The following table contains the formation energy and density of 8 crystals with the cubic perovskite structure. All values are calculated, using MS2 in GPAW.

<table>
<tr><th>crystal</th><th>formation energy (eV/atom)</th><th>density (g/cm³)</th></tr>
<tr><td>NaPbI3</td><td>-0.815</td><td>4.170</td></tr>
<tr><td>RbPbI3</td><td>-1.097</td><td>4.534</td></tr>
<tr><td>CsPbI3</td><td>-1.167</td><td>4.811</td></tr>
<tr><td>TlPbI3</td><td>-0.554</td><td>5.425</td></tr>
<tr><td>PbZrO3</td><td>-2.477</td><td>8.075</td></tr>
<tr><td>PbTiO3</td><td>-2.334</td><td>8.270</td></tr>
<tr><td>SnPbO3</td><td>-1.416</td><td>9.231</td></tr>
<tr><td>HfPbO3</td><td>-2.479</td><td>10.256</td></tr>
</table>

In most cases, a crystal with a higher formation energy has a lower density. The tendency does not hold for TlPbI3 and RbPbI3. Although the formation energy of TlPbI3 is higher (-0.554 eV/atom, compared with -1.097 eV/atom), its density of 5.425 g/cm³ is higher than the 4.534 g/cm³ of RbPbI3. Taking the 4 crystals that contain oxygen as a group gives a mean formation energy of -2.176 eV/atom, compared with -0.908 eV/atom for the rest of the table.